Films with (111) faces: surface energy and mean nearest-neighbour distance

The table below covers 8 films with (111) faces and gives the surface energy and mean nearest-neighbour distance of each. PET-MAD-S 1.6+D3(BJ) calculations in UPET 0.3.1 supply every value.

| crystal | crystal structure | film | surface energy (J/m²) | mean nearest-neighbour distance (Å) |
|---|---|---|---|---|
| Ag2O(111) | Pn-3m | 10.9 Å | 0.834 | 2.052 |
| CaCl2(111) | fluorite | 7.6 Å | 0.318 | 2.888 |
| Li2S(111) | antifluorite | 9.9 Å | 0.595 | 2.418 |
| SrF2(111) | fluorite | 6.8 Å | 0.541 | 2.468 |
| Cs2SnBr6(111) | Fm-3m | 18.7 Å | 0.155 | 2.880 |
| Li2Te(111) | antifluorite | 14.9 Å | 0.393 | 2.758 |
| Cs2SnI6(111) | Fm-3m | 20.0 Å | 0.140 | 3.131 |
| Mg2Ge(111) | antifluorite | 7.4 Å | 0.855 | 2.709 |

At 3.131 Å, the mean nearest-neighbour distance of Cs2SnI6(111) is the largest in the table. Ag2O(111) sits at the other end with 2.052 Å. Crystals with a higher surface energy mostly have a smaller mean nearest-neighbour distance. Mg2Ge(111) and Li2S(111) run against this tendency: Mg2Ge(111) has the higher surface energy (0.855 J/m² against 0.595 J/m²), yet its mean nearest-neighbour distance is larger (2.709 Å against 2.418 Å).